# Calculated surface energy, density of states near the Fermi level and work function of films with (311) faces

The following table holds the surface energy, density of states near the Fermi level and work function of 12 films with (311) faces. All values come from calculations with PBEsol in Quantum ESPRESSO.

| crystal | crystal structure | film | surface energy (J/m²) | DOS within 0.2 eV of the Fermi level (states/eV per atom) | work function (eV) |
|---|---|---|---|---|---|
| Au(311) | fcc | 11.1 Å | 1.230 | 0.3 | 5.2 |
| Pd(311) | fcc | 10.5 Å | 1.981 | 2.1 | 5.0 |
| NiSi2(311) | fluorite | 8.1 Å | 1.563 | 0.3 | 5.0 |
| CoSi2(311) | fluorite | 9.6 Å | 2.348 | 0.5 | 5.0 |
| Rh(311) | fcc | 17.1 Å | 2.909 | 1.5 | 5.0 |
| Cu3Pt(311) | Cu3Au type | 6.6 Å | 2.081 | 0.4 | 4.9 |
| Cu(311) | fcc | 10.8 Å | 1.929 | 0.3 | 4.5 |
| Al2Pt(311) | antifluorite | 10.7 Å | 1.884 | 0.5 | 4.4 |
| Mo(311) | bcc | 3.8 Å | 3.272 | 1.0 | 4.3 |
| Nb(311) | bcc | 5.0 Å | 2.709 | 1.3 | 3.7 |
| La(311) | fcc | 10.8 Å | 0.950 | 1.7 | 3.0 |
| Sr(311) | bcc | 9.4 Å | 0.455 | 1.5 | 2.5 |

Comparing the work function with the surface energy, we see no consistent pattern. Mo(311) has the highest surface energy in the table (3.272 J/m²), and Sr(311) has the lowest surface energy (0.455 J/m²).